## Results for crystals that contain nitrogen: c-axis phonon-limited resistivity at 300 K, formation energy and volume per atom

We calculated the c-axis phonon-limited resistivity at 300 K, formation energy and volume per atom of 9 crystals that contain nitrogen with r2SCAN, using the unnamed code, and the results are given below.

\begin{tabular}{lrrrr}
\hline
crystal & structure & c-axis phonon-limited resistivity at 300 K (μΩ cm) & formation energy (eV/atom) & volume per atom (Å³) \\
\hline
Nb2W2CN3 & P3m1 & 120 & -0.711 & 10.6 \\
LaHfN2 & R-3m & 32 & -1.779 & 14.3 \\
Ti4CN2 & I4/mmm & 42 & -1.483 & 11.0 \\
Mo3N & P6\_322 & 64 & -0.207 & 13.1 \\
Ta3MoN4 & P-6m2 & 34 & -1.100 & 10.6 \\
Ti2GaN & R3m & 44 & -1.306 & 12.9 \\
HfTiN2 & R3m & 32 & -1.619 & 13.3 \\
HfTiN2 & R-3m & 25 & -1.894 & 10.6 \\
TiMo2CN2 & P-6m2 & 137 & -0.878 & 10.0 \\
\hline
\end{tabular}

Crystals with a higher formation energy mostly had a higher c-axis phonon-limited resistivity at 300 K as well. Mo3N and TiMo2CN2 went against this. Mo3N had the higher formation energy, −0.207 eV/atom against −0.878 eV/atom, but its c-axis phonon-limited resistivity at 300 K, 64 μΩ cm, was lower than the 137 μΩ cm of TiMo2CN2. Of all entries, the c-axis phonon-limited resistivity at 300 K was highest for TiMo2CN2 (137 μΩ cm) and lowest for HfTiN2 (R-3m) (25 μΩ cm). Across the table, the 3 crystals that contain carbon had a mean c-axis phonon-limited resistivity at 300 K of 100 μΩ cm, and the others one of 38 μΩ cm.